### Density and shear modulus across a set of crystals of space group Pmn2_1

For this report, 9 crystals of space group Pmn2_1 were studied. Their density and shear modulus, as calculated with MACE-MPA-0+D3(BJ) in MACE, are shown in the table. The mean atomic mass is included for comparison. It is found from the formula rather than from the calculations.

\begin{tabular}{lrrr}
\hline
crystal & mean atomic mass (u) & density (g/cm³) & shear modulus (GPa) \\
\hline
HfSiO4 & 45 & 7.44 & 127 \\
HfGeO4 & 53 & 7.91 & 103 \\
HfSnO4 & 60 & 8.02 & 94 \\
ZrGeO4 & 38 & 5.57 & 91 \\
InAlN2 & 42 & 5.54 & 72 \\
ScAlN2 & 25 & 3.55 & 72 \\
GaAlP2 & 40 & 3.24 & 42 \\
GaAlAs2 & 62 & 4.49 & 36 \\
VAsO5 & 29 & 3.72 & 28 \\
\hline
\end{tabular}

On the whole, the density tends to be higher where the shear modulus is higher. HfSiO4 departs from this tendency: its shear modulus is higher than that of HfSnO4 (127 GPa against 94 GPa), yet its density is lower (7.44 g/cm³ against 8.02 g/cm³). Looking at the shear modulus, the two ends of the range are HfSiO4 with 127 GPa and VAsO5 with 28 GPa.